Minimum optical phonon frequency and Debye temperature of crystals of four elements

Here we collect 9 crystals of four elements. For each, the minimum optical phonon frequency and Debye temperature were calculated with MACE-MPA-0+D3(BJ), using MACE 0.3.16.

| crystal | min. optical phonon at Γ (cm⁻¹) | elastic Debye temperature (K) |
|---|---|---|
| Zn3Be2HgS6 (P3m1) | 20 | 321.53 |
| Ba2TiPbO6 (P4/mmm) | -311 | 447.64 |
| Ca2ScBiO6 (R-3) | -33 | 487.20 |
| Al5GaAs4P2 (Cm) | 83 | 389.08 |
| LiLaSn2O6 (Fm-3m) | -252 | 525.85 |
| In5Sb2As2P (Imm2) | 36 | 196.45 |
| NaLaHf2O6 (P4/mmm) | -66 | 455.53 |
| LuSc2AlO6 (P-6m2) | -121 | 515.52 |
| SrAgPO4 (Cmcm) | 36 | 296.75 |

The minimum optical phonon frequency ranges from -311 cm⁻¹ for Ba2TiPbO6 up to 83 cm⁻¹ for Al5GaAs4P2. Crystals with a higher Debye temperature mostly have a lower minimum optical phonon frequency, although this is a tendency rather than a strict rule. Not every pair follows this. Although Ca2ScBiO6 has a higher Debye temperature than Ba2TiPbO6 (487.20 K against 447.64 K), its minimum optical phonon frequency is higher (-33 cm⁻¹ against -311 cm⁻¹). If we separate out the 3 crystals that contain phosphorus, their minimum optical phonon frequency averages 52 cm⁻¹. For the rest, the average is -127 cm⁻¹. A negative frequency in the table above marks an imaginary phonon mode. Whenever such a mode appears, we conclude that the structure is not stable in the form that was computed.